For 6 crystals that contain sulfur, we calculated the maximum atomic spin moment, degree of spin polarisation near the Fermi level and density of states near the Fermi level with r2SCAN in the unnamed plane-wave code, and the results are gathered in the table below. All structures had first been relaxed with rVV10, and the calculations were then done on those structures.

```
crystal         max. spin moment of an atom (μB)  degree of spin polarisation (%)  DOS within 0.2 eV of the Fermi level (states/eV per atom)
ReSnSe2S2 (Cm)                               0.9                             25.3                                                        0.3
VSnS4 (C2/m)                                 1.1                             75.4                                                        0.5
HfVS4 (C2/m)                                 1.2                             89.4                                                        0.3
CrPtS4 (P2/m)                                2.6                             22.0                                                        0.4
MnFeSeS (Pmm2)                               2.7                             10.5                                                        0.6
CrPS3 (C2/m)                                 2.8                             12.5                                                        0.4
```

For the degree of spin polarisation near the Fermi level, the two extremes are HfVS4, at 89.4 %, and MnFeSeS, at 10.5 %. There is a general tendency for the maximum atomic spin moment to be smaller in crystals whose degree of spin polarisation near the Fermi level is higher. Compare HfVS4 with ReSnSe2S2. Although the degree of spin polarisation near the Fermi level of HfVS4 (89.4 %) is higher than that of ReSnSe2S2 (25.3 %), the maximum atomic spin moment of HfVS4 (1.2 μB) is larger than that of ReSnSe2S2 (0.9 μB).